# Calculated maximum atomic spin moment and density of states near the Fermi level for films that contain manganese

Calculated maximum atomic spin moment and density of states near the Fermi level for 9 films that contain manganese are tabulated here. Method: RPBE, program: SIESTA 5.4.2. The crystal structures had been relaxed with PBEsol before these calculations.

```
crystal,crystal structure,film,max. spin moment of an atom (μB),DOS within 0.2 eV of the Fermi level (states/eV per atom)
MnInNi2(110),Heusler,4.2 Å,3.9,0.7
MnFePdSi(110),F-43m,4.1 Å,3.9,0.8
MnNi2Sn(110),Heusler,8.4 Å,3.9,0.6
Mn2Sb(100),P4/nmm,9.7 Å,3.8,1.0
Mn2FeSn(100),Ama2,6.3 Å,3.6,0.9
Mn2Fe2Co(100),C2/m,5.7 Å,3.4,1.2
Mn2CdSi(110),P4/mmm,5.8 Å,3.1,0.8
Mn3Sn(0001),P6_3/mmc,8.5 Å,3.0,1.0
Mn2Fe3(001),Fmmm,9.9 Å,2.4,1.3
```

The maximum atomic spin moment tends to fall as the density of states near the Fermi level rises, with some exceptions. Mn2Sb(100) and Mn2CdSi(110) run against this: Mn2Sb(100) has the higher density of states near the Fermi level (1.0 states/eV per atom against 0.8 states/eV per atom), yet its maximum atomic spin moment is larger, 3.8 μB against 3.1 μB.